The following 9 films with (11-20) faces are shown with work function and surface energy. The calculations used PBE and were run in GPAW 26.7.0.

| crystal | crystal structure | film | work function (eV) | surface energy (J/m²) |
|---|---|---|---|---|
| Ir(11-20) | hcp | 4.1 Å | 5.0 | 2.766 |
| ZnNiSe2(11-20) | R-3m | 3.6 Å | 4.9 | 0.325 |
| PtAs2(11-20) | CdI2 type | 3.6 Å | 4.9 | 0.345 |
| Pt2Si3(11-20) | P6_3/mmc | 5.9 Å | 4.9 | 1.178 |
| PdTe(11-20) | NiAs type | 10.5 Å | 4.7 | 0.474 |
| TaN(11-20) | WC type | 10.3 Å | 4.4 | 3.103 |
| SnP(11-20) | P-3m1 | 6.2 Å | 4.4 | 0.389 |
| InAg(11-20) | WC type | 8.1 Å | 4.2 | 0.392 |
| MgPb3(11-20) | P-6m2 | 3.5 Å | 3.9 | 0.410 |

The surface energy and the work function show no clear relation here. At 5.0 eV, the work function of Ir(11-20) is the largest here. The work function of MgPb3(11-20), 3.9 eV, is the smallest.